### Calculated mean nearest-neighbour distance and density of crystals of space group F-43m

This section reports the mean nearest-neighbour distance and density of 13 crystals of space group F-43m. The values were calculated with UPET, using PET-OMat-S. Mean atomic masses were derived from the formulas and are not outputs of the calculations.

```
crystal     mean atomic mass (u)  mean nearest-neighbour distance (Å)  density (g/cm³)
CsRbSnCl6                  61.09                               2.7596              3.1
CaCr4CoO8                  31.07                               2.0325              4.4
TiNi4GeO8                  34.52                               1.8960              5.5
GaCo4AuS8                  54.21                               2.2749              5.5
ZnBe4Ag                    34.88                               2.3531              5.6
SrCaFePbO6                 48.67                               2.1439              6.0
NaNdMgHg                   98.03                               3.2599              6.1
NaLaTaFeO6                 49.47                               2.1113              6.8
HfTiFe4                    74.96                               2.5613              9.3
LuYCo4                     83.27                               2.6506              9.3
TaNbCo4                    84.93                               2.5097             11.2
AuHg2Bi                   201.78                               3.1714             13.6
BaNbPt4                   168.43                               2.8949             14.3
```

Of the crystals listed, NaNdMgHg has the largest mean nearest-neighbour distance, 3.2599 Å, and TiNi4GeO8 has the smallest mean nearest-neighbour distance, 1.8960 Å. A broad positive relation between mean atomic mass and mean nearest-neighbour distance is observed: a higher mean atomic mass mostly goes with a larger mean nearest-neighbour distance. Compare TaNbCo4 and CsRbSnCl6: the mean atomic mass is higher for TaNbCo4 (84.93 u against 61.09 u), whereas the mean nearest-neighbour distance of TaNbCo4 is smaller (2.5097 Å against 2.7596 Å). This does not follow the tendency.